### Crystals of space group P4/mmm that contain ruthenium: basal-plane Drude plasma energy and c-axis phonon-limited resistivity at 300 K

Listed below are 10 crystals of space group P4/mmm that contain ruthenium, each with its basal-plane Drude plasma energy and c-axis phonon-limited resistivity at 300 K, all calculated with PBEsol as implemented in the unnamed plane-wave code.

| crystal | basal-plane Drude plasma energy (eV) | c-axis phonon-limited resistivity at 300 K (μΩ cm) |
|---|---|---|
| NbCo2Ru | 5.2 | 14 |
| TiGaRu2 | 4.4 | 10 |
| Nb3AlRu2 | 5.0 | 102 |
| Al2Ru | 6.9 | 13 |
| TiRu2Ge | 4.0 | 71 |
| Co2RuMo | 4.7 | 9 |
| Ru2WMo | 9.1 | 16 |
| Al3PtRu2 | 5.9 | 12 |
| Ti3Ru2W | 6.1 | 13 |
| Cu2RuMo | 7.1 | 91 |

Nb3AlRu2 stands at the upper end of the range, with a c-axis phonon-limited resistivity at 300 K of 102 μΩ cm, and Co2RuMo at the lower end, with 9 μΩ cm. Comparing the basal-plane Drude plasma energy with the c-axis phonon-limited resistivity at 300 K across the table reveals no consistent pattern.